Crystals of four elements, calculated volume per atom and formation energy

Below are 11 crystals of four elements with their volume per atom and formation energy. Each value was computed in SevenNet 0.13.0 at the SevenNet-0 level.

\begin{tabular}{lrr}
\hline
crystal & volume per atom (Å³) & formation energy (eV/atom) \\
\hline
Sr2HfRuO6 (P4/mbm) & 13.2 & -2.61 \\
Ba2NbInO6 (P4/mmm) & 15.0 & -2.54 \\
Li2TaNbO6 (P4/mmm) & 12.6 & -2.47 \\
VCo2NiSi2 (Pmc2\_1) & 11.7 & -0.55 \\
NbAlMoC (P-6m2) & 14.2 & -0.40 \\
GeSnPbC (P3m1) & 22.5 & 0.63 \\
ZrGe3Sn2O9 (P-3m1) & 14.4 & -1.43 \\
HgSnTeSe (Ima2) & 30.0 & -0.18 \\
Sr2NbInO6 (P4/mmm) & 14.3 & -2.52 \\
AlGaCu2O4 (P2/m) & 10.8 & -1.73 \\
LuNi2B2C (I4/mmm) & 10.6 & -0.56 \\
\hline
\end{tabular}

Plotted against the formation energy, the volume per atom shows no clear pattern. Of all entries, GeSnPbC shows the highest formation energy, 0.63 eV/atom. At the other end is Sr2HfRuO6, with -2.61 eV/atom.